Using Quantum ESPRESSO, I obtained the band gaps of 6 crystals that contain sulfur at the PBEsol level. These calculated values are listed in the table. The mean atomic mass column requires no calculation, as it is determined by the formula of each crystal.

| crystal | structure | band gap (eV) | mean atomic mass (u) |
|---|---|---|---|
| Tl2CS | R-3m | 0.0 | 113 |
| Zn5Te2Se2S | Imm2 | 1.0 | 77 |
| CsSO2F | Pnma | 4.6 | 43 |
| Hg4Te2SeS | Aem2 | 0.0 | 146 |
| CdCu2GeS4 | I-4 | 0.4 | 55 |
| Mg6Cd2SeS7 | Cm | 2.2 | 42 |

On the whole, the mean atomic mass falls as the band gap rises: where the band gap is larger, the mean atomic mass is mostly lower. An exception is Zn5Te2Se2S: its band gap of 1.0 eV is larger than that of CdCu2GeS4 (0.4 eV), but its mean atomic mass is higher, 77 u compared with 55 u.